I calculated the formation energies of 11 crystals of four elements with PBEsol, using GPAW, and the table lists the results. The column of mean atomic mass needs no calculation, since the formula fixes it.

```
crystal,structure,formation energy (eV/atom),mean atomic mass (u)
LiTi4CuS8,F-43m,-1.326,37
CoNiRu2Si8,Cm,-0.481,45
Sc2RuBiO6,R3,-2.205,50
LiInCo4Se8,F-43m,-0.440,71
InCd2AgS4,Pmn2_1,-0.540,72
TiTaCo12W2,Amm2,-0.210,81
TaNb2MoAs8,Pm,-0.497,89
PtGeSeS,P4mm,-0.121,95
AlInBiAs,Pmm2,-0.068,106
Hg5TeSe2S2,Imm2,-0.205,135
TaPt2WTe8,P2/m,-0.140,148
```

I see a general tendency for the formation energy to be higher in crystals whose mean atomic mass is higher. The formation energy of InCd2AgS4 is lower than that of CoNiRu2Si8 (-0.540 eV/atom against -0.481 eV/atom), even though InCd2AgS4 has the higher mean atomic mass (72 u against 45 u). The formation energy ranges from -2.205 eV/atom for Sc2RuBiO6 to -0.068 eV/atom for AlInBiAs.